### Crystals of two elements: calculated volume per atom and density

The table lists the volume per atom and density of 12 crystals of two elements, calculated with HSEsol in VASP. Unlike the other columns, the mean atomic mass comes directly from the formula, not from the calculations.

| crystal | structure | volume per atom (Å³) | density (g/cm³) | mean atomic mass (u) |
|---|---|---|---|---|
| TiAl3 | I4/mmm | 15.36 | 3.5 | 32.2 |
| CoSi2 | fluorite | 12.16 | 5.2 | 38.4 |
| NbAl3 | I4/mmm | 15.45 | 4.7 | 43.5 |
| Al2Ru | Fddd | 13.41 | 6.4 | 51.7 |
| InN | zinc blende | 15.13 | 7.1 | 64.4 |
| TaAl3 | I4/mmm | 15.39 | 7.1 | 65.5 |
| Al3W | I4/mmm | 14.68 | 7.5 | 66.2 |
| Pd3Sn | Fm-3m | 15.60 | 11.7 | 109.5 |
| PdTe | rock salt | 20.62 | 9.4 | 117.0 |
| NbPt | Pmma | 15.68 | 15.2 | 144.0 |
| NbPt | CsCl type | 16.38 | 14.6 | 144.0 |
| Au3Sn | Fm-3m | 18.50 | 15.9 | 177.4 |

Of all entries, Au3Sn has the highest density, 15.9 g/cm³, and TiAl3 the lowest, 3.5 g/cm³. Most crystals with a higher mean atomic mass also show a higher density, although the pattern is not strict. The tendency does not hold for NbAl3 and CoSi2. With 43.5 u against 38.4 u, NbAl3 leads in mean atomic mass, while its density of 4.7 g/cm³ is lower than the 5.2 g/cm³ of CoSi2. The heavier atoms of NbAl3 do not make it the denser crystal, because they take up more room (15.45 Å³ per atom against 12.16 Å³ for CoSi2). Since density is mean atomic mass over volume per atom, this difference in volume decides the comparison. For the 5 crystals that contain aluminium, the mean density comes to 5.8 g/cm³. The remaining crystals average 11.3 g/cm³.